**Crystals of space group Pmmm: formation energy, volume per atom and net spin moment per atom**

Here we collect the formation energy, volume per atom and net spin moment per atom of 14 crystals of space group Pmmm. The values come from calculations with PBE, run in Quantum ESPRESSO 7.5. The mean atomic mass is not a calculated result. It follows from the formula.

```
crystal	mean atomic mass (u)	formation energy (eV/atom)	volume per atom (Å³)	net moment per atom (μB)
MnFePd5Pt	105	-0.2055	14.88	1.099
Mn2Al4NiHg	60	-0.1422	14.37	0.544
CrFePt2	125	-0.2691	14.10	0.000
Fe2Co3Au3	110	0.1428	13.91	1.382
Ba2LaNi3O7	54	-1.8460	13.77	0.170
FeNiPdIr	103	-0.0037	13.36	1.209
CoNiPdRu	81	0.2034	13.00	1.097
MnCoNiPd	70	-0.0209	12.72	1.536
MnCoNiPt	92	-0.1492	12.69	1.477
CdFeO2	50	-0.7647	12.05	0.000
MnFeCo5Pt	75	-0.0090	11.95	1.802
NbV2MoO8	35	-2.2538	10.97	0.331
Cr3SnO8	34	-1.7562	10.45	0.500
VMn3O8	29	-1.8717	9.56	0.307
```

Of all crystals here, MnFePd5Pt has the largest volume per atom, with 14.88 Å³. At the other end is VMn3O8, with 9.56 Å³. There is a trend between the volume per atom and the mean atomic mass. Crystals with a larger volume per atom mostly show a higher mean atomic mass.

Mn2Al4NiHg and FeNiPdIr break the pattern. The volume per atom is 14.37 Å³ for Mn2Al4NiHg and 13.36 Å³ for FeNiPdIr. The mean atomic mass is 60 u for Mn2Al4NiHg and 103 u for FeNiPdIr, so that of Mn2Al4NiHg is lower. The 5 crystals that contain oxygen have a mean volume per atom of 11.36 Å³. The others have a mean of 13.44 Å³.